A table of minimum direct gap and electron affinity for films that contain gallium

Each row of the table below is one of 10 films that contain gallium. The columns give the minimum direct gap and electron affinity, which we calculated with PBEsol in VASP 6.6.1.

| crystal | crystal structure | film | minimum direct gap (eV) | electron affinity (eV) |
|---|---|---|---|---|
| GaCuO2(100) | Pna2_1 | 13.3 Å | 0.333 | 4.833 |
| Ga5SbAs4(010) | Imm2 | 10.2 Å | 0.572 | 4.307 |
| Al2GaAs3(11-20) | P3m1 | 8.0 Å | 1.344 | 4.253 |
| Al2Ga3Sb4As(010) | Cm | 8.6 Å | 0.839 | 4.113 |
| GaSb(10-10) | wurtzite | 14.9 Å | 0.549 | 4.070 |
| AlGaO3(110) | C2/m | 11.6 Å | 1.985 | 3.966 |
| Ga2SbAs(11-20) | R3m | 4.2 Å | 1.433 | 3.851 |
| GaIn2AsN2(11-20) | P3m1 | 3.6 Å | 1.522 | 3.835 |
| Al5GaN6(10-10) | – | 9 Å, Al at the surface | 2.820 | 3.070 |
| Sc2Al3GaN6(10-10) | – | 9 Å, Sc at the surface | 2.156 | 1.733 |

The electron affinity was largest for GaCuO2(100) at 4.833 eV and smallest for Sc2Al3GaN6(10-10) at 1.733 eV. As a rule, a larger electron affinity went along with a smaller minimum direct gap in this table. The rule was a tendency, and it had exceptions.

The trend breaks for Al2GaAs3(11-20) and GaSb(10-10). Although the electron affinity of Al2GaAs3(11-20) is larger (4.253 eV, compared with 4.070 eV for GaSb(10-10)), the minimum direct gap of Al2GaAs3(11-20) is larger (1.344 eV, compared with 0.549 eV). The mean electron affinity was 2.879 eV for the 3 crystals that contain nitrogen and 4.199 eV for all the others.